Using VASP 6.6.1 at the PBEsol level, we calculated the work function, density of states near the Fermi level and mean nearest-neighbour distance of 12 films that contain nickel. The table summarizes the results.

| crystal | crystal structure | film | work function (eV) | DOS within 0.2 eV of the Fermi level (states/eV per atom) | mean nearest-neighbour distance (Å) |
|---|---|---|---|---|---|
| Ni3B2P(001) | – | 9 Å, P at the surface | 4.80 | 0.31 | 2.00 |
| CoNi3(100) | I4/mmm | 3.5 Å | 5.03 | 1.52 | 2.35 |
| NiTeSe(11-20) | P3m1 | 9.3 Å | 4.81 | 0.51 | 2.36 |
| FeNi(001) | C2/m | 8.5 Å | 4.25 | 0.91 | 2.38 |
| Fe4Ni(010) | Fmmm | 7.8 Å | 4.93 | 1.06 | 2.40 |
| NiCu5(010) | – | 11 Å, Cu at the surface | 4.72 | 0.41 | 2.47 |
| NbAlNi2(110) | Heusler | 6.3 Å | 4.36 | 0.95 | 2.49 |
| NiCu4Ag2(001) | – | 8 Å, Ag at the surface | 4.48 | 0.41 | 2.49 |
| Y2AlNi2(100) | Immm | 6.2 Å | 3.54 | 0.85 | 2.54 |
| Sc2InNi2(100) | – | 7 Å, Ni at the surface | 3.44 | 0.74 | 2.54 |
| Sc2InNiCu(100) | – | 7 Å, Cu at the surface | 3.62 | 0.77 | 2.55 |
| HfNi(010) | Cmcm | 19.4 Å | 3.94 | 0.73 | 2.60 |

A larger mean nearest-neighbour distance mostly goes with a smaller work function. HfNi(010) departs from this trend: its mean nearest-neighbour distance of 2.60 Å exceeds the 2.54 Å of Sc2InNi2(100), yet its work function of 3.94 eV is larger than the 3.44 eV of Sc2InNi2(100).

The comparison of Fe4Ni(010) with Ni3B2P(001) shows the same kind of deviation, as Fe4Ni(010) has a larger mean nearest-neighbour distance, 2.40 Å compared with 2.00 Å, and nevertheless a larger work function, 4.93 eV compared with 4.80 eV. CoNi3(100) has the largest work function in the table at 5.03 eV, while Sc2InNi2(100) has the smallest at 3.44 eV.